Young's modulus and lattice parameter a across crystals of space group Pmn2_1 that contain arsenic

Here are Young's modulus and lattice parameter a for 11 crystals of space group Pmn2_1 that contain arsenic. All values come from PET-OMat-S calculations run in UPET.

| crystal | Young's modulus (GPa) | a (Å) |
|---|---|---|
| AlGaInSbAs2 | 73.7 | 4.2899 |
| GaInAsP | 84.5 | 4.1384 |
| AlInAsP | 88.5 | 4.1331 |
| GaAlAs2 | 98.0 | 4.0541 |
| InBAsP | 125.8 | 3.7352 |
| AlNiPtAs | 90.6 | 3.7188 |
| ZrHfAs4 | 166.2 | 3.7172 |
| YVAs4 | 104.5 | 3.5996 |
| AlNi2As | 112.0 | 3.5576 |
| CrFeBAs | 130.6 | 3.0277 |
| RuAsN | 332.9 | 2.8735 |

The Young's modulus runs from 73.7 GPa for AlGaInSbAs2 up to 332.9 GPa for RuAsN. There is a general tendency for a higher Young's modulus to come with a smaller lattice parameter a. Not every pair follows it. For InBAsP the Young's modulus is 125.8 GPa and for YVAs4 it is 104.5 GPa, but the lattice parameter a of InBAsP (3.7352 Å) is larger than that of YVAs4 (3.5996 Å). ZrHfAs4 and AlNi2As are another exception: ZrHfAs4 has the higher Young's modulus (166.2 GPa against 112.0 GPa), yet its lattice parameter a is larger than that of AlNi2As (3.7172 Å against 3.5576 Å). Splitting the table: the 5 crystals that contain aluminium average 92.6 GPa in Young's modulus, the rest 157.4 GPa. Keep in mind that these calculations say nothing about whether every crystal here can actually be made. Some exist only on paper.